Crystals of space group P6_3mc and their longitudinal speed of sound, elastic constant C44 and lattice parameter a

Below you'll find the longitudinal speed of sound, elastic constant C44 and lattice parameter a of 7 crystals of space group P6_3mc. Everything was calculated in SevenNet 0.13.0 at the SevenNet-l3i5+D3(BJ) level. The mean atomic mass follows directly from the chemical formula, so no calculation was needed for it.

<table>
<tr><th>crystal</th><th>longitudinal speed of sound (km/s)</th><th>C44 (GPa)</th><th>mean atomic mass (u)</th><th>a (Å)</th></tr>
<tr><td>SiC</td><td>10.9</td><td>107</td><td>20.0</td><td>3.07</td></tr>
<tr><td>Ga2InN3</td><td>6.3</td><td>60</td><td>49.4</td><td>3.31</td></tr>
<tr><td>ZnS</td><td>5.3</td><td>25</td><td>48.7</td><td>3.80</td></tr>
<tr><td>Ga2InP3</td><td>5.1</td><td>27</td><td>57.9</td><td>3.95</td></tr>
<tr><td>Ga2InAs3</td><td>4.1</td><td>21</td><td>79.8</td><td>4.12</td></tr>
<tr><td>CdS</td><td>4.0</td><td>11</td><td>72.2</td><td>4.15</td></tr>
<tr><td>HgS</td><td>3.1</td><td>10</td><td>116.3</td><td>4.19</td></tr>
</table>

SiC has the highest elastic constant C44 here, 107 GPa. At the other end is HgS, with 10 GPa. Crystals with a larger lattice parameter a mostly have a lower elastic constant C44.

Ga2InP3 and ZnS don't follow the trend. The lattice parameter a of Ga2InP3 is 3.95 Å, that of ZnS 3.80 Å, yet Ga2InP3 has the higher elastic constant C44: 27 GPa against 25 GPa. Of the crystals listed, 3 contain sulfur. Their elastic constant C44 averages 15 GPa, against 54 GPa for the remaining ones.